Results for crystals of four elements: elastic constant C33, Young's modulus and Poisson's ratio

In the table below are the elastic constant C33, Young's modulus and Poisson's ratio of 17 crystals of four elements. These values were not taken from elsewhere but calculated by us with MACE-MPA-0+D3(BJ) in MACE.

| crystal | structure | C33 (GPa) | Young's modulus (GPa) | Poisson's ratio |
|---|---|---|---|---|
| Sr3ZrTi2O9 | P-3m1 | 277 | 251.89 | 0.25 |
| Al2GaInO6 | P-3m1 | 335 | 238.57 | 0.30 |
| YAlCO | P6_3mc | 231 | 233.89 | 0.25 |
| YScAl2O6 | P-3m1 | 273 | 228.36 | 0.29 |
| ScAlGa2N4 | P-42m | 191 | 202.38 | 0.30 |
| Mg2ZnCdO4 | R3m | 295 | 199.20 | 0.29 |
| LaTaGe2O8 | I-4m2 | 402 | 180.66 | 0.33 |
| Zn2SiSnO6 | R3 | 217 | 104.46 | 0.39 |
| Zr2HfSiO8 | I-4 | 320 | 91.61 | 0.43 |
| GePbCO | P3m1 | 169 | 74.99 | 0.38 |
| Zn2Be3Cd2Se7 | R3m | 135 | 66.78 | 0.33 |
| ZrTiSe2S2 | P3m1 | 54 | 52.55 | 0.30 |
| Mg2Ga2Te2S3 | P-3m1 | 56 | 45.85 | 0.31 |
| CuSbPBr | P3m1 | 106 | 41.68 | 0.36 |
| CsCdP3O6 | R3 | 118 | 38.45 | 0.31 |
| NaAgCO3 | P6_3/mmc | 44 | 37.26 | 0.38 |
| Cs2ScCoBr6 | P-3m1 | 30 | 18.58 | 0.28 |

On the whole, crystals with a higher elastic constant C33 also tend to have a higher Young's modulus, although the trend is not without exceptions. Against this trend, LaTaGe2O8 combines a higher elastic constant C33 than Sr3ZrTi2O9 (402 GPa versus 277 GPa) with a Young's modulus that is lower (180.66 GPa versus 251.89 GPa).

Zr2HfSiO8 and YAlCO form a further exception: Zr2HfSiO8 has the higher elastic constant C33 of the two (320 GPa against 231 GPa), yet its Young's modulus of 91.61 GPa is lower than the 233.89 GPa of YAlCO. The highest elastic constant C33 in the table belongs to LaTaGe2O8 (402 GPa), and the lowest to Cs2ScCoBr6 (30 GPa). The calculations do not establish that all of these crystals can be made, and some of them are purely hypothetical.